### How crystals of space group Pmm2 compare: bulk modulus, lattice parameter a, formation energy and maximum zone-centre phonon frequency without LO shift

Here are 7 crystals of space group Pmm2 with their bulk modulus, lattice parameter a, formation energy and maximum zone-centre phonon frequency without LO shift. None of these numbers were measured. They come from PBEsol calculations run in the unnamed plane-wave code.

| crystal | bulk modulus (GPa) | a (Å) | formation energy (eV/atom) | max. phonon at Γ, no LO shift (cm⁻¹) |
|---|---|---|---|---|
| Ti3WSi4 | 164.04 | 2.954 | −0.4711 | 435 |
| TiTaW2Si4 | 197.56 | 2.978 | −0.2978 | 422 |
| Ti3MoSi4 | 159.60 | 2.975 | −0.5131 | 434 |
| TiTaV2Si4 | 176.45 | 2.910 | −0.4294 | 444 |
| Ti3TaSi4 | 158.60 | 2.870 | −0.5233 | 422 |
| TiTaMo2Si4 | 188.59 | 2.976 | −0.3954 | 421 |
| Ti3NbSi4 | 154.67 | 2.871 | −0.5325 | 422 |

The bulk modulus ranges from 154.67 GPa for Ti3NbSi4 up to 197.56 GPa for TiTaW2Si4. Ordered by formation energy, the crystals line up exactly as they do when ordered by bulk modulus. 4 crystals in the table contain tantalum. Their mean bulk modulus is 180.30 GPa. For the rest, it is 159.44 GPa.